# Computed density of states near the Fermi level, formation energy and lattice parameter c of crystals of space group P-62m that contain platinum

All values in the following table come from r2SCAN calculations in the unnamed code and give the density of states near the Fermi level, formation energy and lattice parameter c of 9 crystals of space group P-62m that contain platinum.

```
crystal      DOS within 0.2 eV of the Fermi level (states/eV per atom)  formation energy (eV/atom)  c (Å)
Pt2Ge                                                             0.20                      −0.360   3.56
Pt2Si                                                             0.20                      −0.648   3.61
PdPtSi                                                            0.18                      −0.738   3.65
Zr3Al3Cu2Pt                                                       0.45                      −0.721   4.05
Sc3Al3Ga2Pt                                                       0.24                      −0.941   4.11
LaInPt                                                            0.67                      −1.108   4.19
PtRu2                                                             1.17                       0.066   4.35
ThPtPb                                                            0.54                      −0.858   4.37
Pt5Mo                                                             1.14                      −0.178   4.57
```

Knowing the formation energy of a crystal here does not tell you much about its density of states near the Fermi level, since the two are not related in any obvious way. Of all the crystals in the table, PtRu2 has the highest formation energy at 0.066 eV/atom, while LaInPt has the lowest at −1.108 eV/atom.